For 6 crystals with the rock-salt structure, the formation energy and refractive index at 589 nm were calculated with PBEsol using VASP, and the results are collected in the table below.

```
crystal,formation energy (eV/atom),refractive index at 589 nm
HgS,-0.05,4.1
ZnSe,-0.41,3.7
SnSe,-0.45,4.6
ZnS,-0.54,3.5
CdO,-1.08,2.7
VN,-1.20,0.8
```

The formation energy ranges from −1.20 eV/atom for VN to −0.05 eV/atom for HgS. Crystals with a higher refractive index at 589 nm generally have a higher formation energy as well, although the trend is not without exceptions. Compare SnSe with HgS: the former has the higher refractive index at 589 nm, at 4.6 against 4.1, but its formation energy of −0.45 eV/atom is lower than the −0.05 eV/atom of HgS.